Listed below are the Young's modulus, c-axis phonon-limited hole mobility at 300 K and basal-plane phonon-limited electron mobility at 300 K of 6 crystals with the wurtzite structure, as calculated with r2SCAN in VASP 6.6.1. The mobility also draws on other calculations: HSE06 bands from VASP, and GGA electron–phonon couplings from Quantum ESPRESSO.

| crystal | Young's modulus (GPa) | c-axis phonon-limited hole mobility at 300 K (cm²/(V s)) | basal-plane phonon-limited electron mobility at 300 K (cm²/(V s)) |
|---|---|---|---|
| MgTe | 35.9 | 30.87 | 424 |
| CdSe | 40.6 | 33.28 | 698 |
| CdS | 46.6 | 19.55 | 390 |
| AlAs | 109.9 | 131.12 | 194 |
| InN | 150.1 | 48.57 | 6277 |
| AlN | 331.5 | 162.76 | 971 |

Of all entries, AlN has the highest Young's modulus (331.5 GPa) and MgTe the lowest (35.9 GPa). A higher Young's modulus usually goes with a higher c-axis phonon-limited hole mobility at 300 K in this table, with some exceptions. Not every pair follows this. CdS has a higher Young's modulus than MgTe, 46.6 GPa against 35.9 GPa, yet its c-axis phonon-limited hole mobility at 300 K is lower: 19.55 cm²/(V s) against 30.87 cm²/(V s).